# Properties of crystals of space group Pm: band gap and mean nearest-neighbour distance

The table below lists the band gap and mean nearest-neighbour distance of 8 crystals of space group Pm, calculated with TPSS in VASP.

```
crystal      band gap (eV)  mean nearest-neighbour distance (Å)
Zr2TiPb3O9            2.47                                2.065
ZrHfSiGe              0.00                                2.613
In4As3P               0.00                                2.625
Cu2AgAu3Sn2           0.00                                2.790
Ga4As3P               0.73                                2.425
AlGaIn2N4             0.50                                1.974
Al4As3P               1.79                                2.426
TiSn2Pb3O9            1.90                                2.074
```

Values of the mean nearest-neighbour distance extend from 2.790 Å in the case of Cu2AgAu3Sn2 to 1.974 Å in the case of AlGaIn2N4. There is a general tendency for the mean nearest-neighbour distance to be smaller when the band gap is larger. Against this tendency, the mean nearest-neighbour distance of Al4As3P is larger than that of AlGaIn2N4, 2.426 Å as opposed to 1.974 Å, even though Al4As3P has the larger band gap of the two (1.79 eV as opposed to 0.50 eV).